Point defects in crystals that contain gallium compared by change in volume per atom, distance to the site's neighbours and maximum atomic spin moment

For 13 point defects in crystals that contain gallium we tabulate the change in volume per atom, distance to the site's neighbours and maximum atomic spin moment. These are computed results, obtained with PBEsol using the unnamed plane-wave code.

| crystal | crystal structure | defect | change in volume (%) | mean distance to neighbours (Å) | max. spin moment of an atom (μB) |
|---|---|---|---|---|---|
| Ga2TeS2 | I4_1md | Sb-doped, cell of 40 atoms | -0.215 | 2.6229 | 0.3 |
| InGaZnO4 | R3m | Cr-doped, cell of 28 atoms | -2.545 | 2.0308 | 2.6 |
| ScZrGa2Ge2 | Amm2 | Mn-doped, cell of 36 atoms | -1.107 | 2.8774 | 2.8 |
| Al3GaO6 | Cm | Pb-doped, cell of 30 atoms | 6.138 | 2.2930 | 0.1 |
| LaGaO3 | R-3c | Pb-doped, cell of 40 atoms | 4.530 | 2.2332 | 0.2 |
| GaInO3 | R3 | 12.5% Zn | -1.426 | 1.9142 | 0.1 |
| GaFe3 | Cu3Au type | Sn-doped, cell of 32 atoms | 1.786 | 2.6130 | 2.4 |
| GaBO3 | R-3c | Sn-doped, cell of 40 atoms | 4.168 | 2.1922 | 0.2 |
| AlGaO3 | R32 | Ce-doped, cell of 40 atoms | 4.512 | 2.3156 | 0.8 |
| MnGa2Se4 | I-4 | 10% Ge | 0.144 | 2.5135 | 4.2 |
| GaAgO2 | Pna2_1 | Zn-doped, cell of 32 atoms | -0.368 | 1.9516 | 0.1 |
| YGaO3 | P6_3cm | Zn-doped, cell of 30 atoms | 0.480 | 2.0297 | 0.2 |
| NbGaO4 | C2/m | 25% Zn | 0.915 | 2.0439 | 0.2 |

The largest distance to the site's neighbours in the table belongs to Mn-doped ScZrGa2Ge2, at 2.8774 Å, and the smallest to GaInO3 with 12.5% Zn, at 1.9142 Å. The distance to the site's neighbours and the maximum atomic spin moment tend to rise together: a larger distance to the site's neighbours mostly goes with a larger maximum atomic spin moment. One case running against this is Pb-doped Al3GaO6, whose distance to the site's neighbours (2.2930 Å) exceeds that of Cr-doped InGaZnO4 (2.0308 Å) while its maximum atomic spin moment (0.1 μB) is smaller than that of Cr-doped InGaZnO4 (2.6 μB). Sb-doped Ga2TeS2 also departs from the pattern when set against MnGa2Se4 with 10% Ge: its distance to the site's neighbours is larger (2.6229 Å against 2.5135 Å), yet its maximum atomic spin moment is smaller (0.3 μB against 4.2 μB). Of the crystals in the table, 9 contain oxygen. Their distance to the site's neighbours averages 2.1116 Å, against 2.6567 Å for the others. Compare Cr-doped InGaZnO4 and NbGaO4 with 25% Zn: their distances to the site's neighbours are almost equal, at 2.0308 Å and 2.0439 Å, whereas their maximum atomic spin moments differ markedly, at 2.6 μB and 0.2 μB.